Computed values of defect formation energy and maximum atomic spin moment for point defects in crystals that contain iron

The table below lists the defect formation energy and maximum atomic spin moment of 11 point defects in crystals that contain iron, as calculated with PBEsol in the unnamed code.

```
crystal     crystal structure                                                       defect  defect formation energy (eV)  max. spin moment of an atom (μB)
LiLa2FeO6                 R-3                          Fe-on-Li antisite, cell of 40 atoms                          0.65                              3.30
Ga2FeTe4                P-42m                            Fe interstitial, cell of 29 atoms                          0.89                              2.97
Fe6Ge2B                 P-62m                          Fe-on-Ge antisite, cell of 27 atoms                          1.35                              2.36
Fe3P                      I-4                           Fe-on-P antisite, cell of 32 atoms                          1.43                              2.08
FeNi4Pd2Pt               P4mm   Ni vacancy (next to 4 Ni, 4 Pd and 4 Pt), cell of 31 atoms                          1.55                              2.94
Fe2Ni3Pt3                Pmm2                   Fe vacancy (site 1 of 2), cell of 31 atoms                          1.57                              3.04
Fe6CoPt                  R-3m  Fe vacancy (next to 3 Co, 10 Fe and 1 Pt), cell of 31 atoms                          2.24                              2.74
MgHfFe2Re2                 Pm                   Fe vacancy (site 1 of 3), cell of 35 atoms                          2.38                              1.24
LaFeSi                 P4/nmm                          La-on-Fe antisite, cell of 24 atoms                          3.60                              0.62
FeAsS                  P2_1/c                           Fe-on-S antisite, cell of 36 atoms                          4.19                              1.97
FeAs2                    Pnnm                            Ar interstitial, cell of 25 atoms                          8.47                              0.58
```

A larger maximum atomic spin moment is usually accompanied by a lower defect formation energy in this table. Not every pair follows the trend. The Fe vacancy in Fe2Ni3Pt3, whose maximum atomic spin moment is larger than that of the Fe-on-Ge antisite in Fe6Ge2B (3.04 μB versus 2.36 μB), has a defect formation energy of 1.57 eV, which is higher than the 1.35 eV found for the Fe-on-Ge antisite in Fe6Ge2B. Among the crystals in the table, the Ar interstitial in FeAs2 has the highest defect formation energy, at 8.47 eV, while the Fe-on-Li antisite in LiLa2FeO6 has the lowest, at 0.65 eV.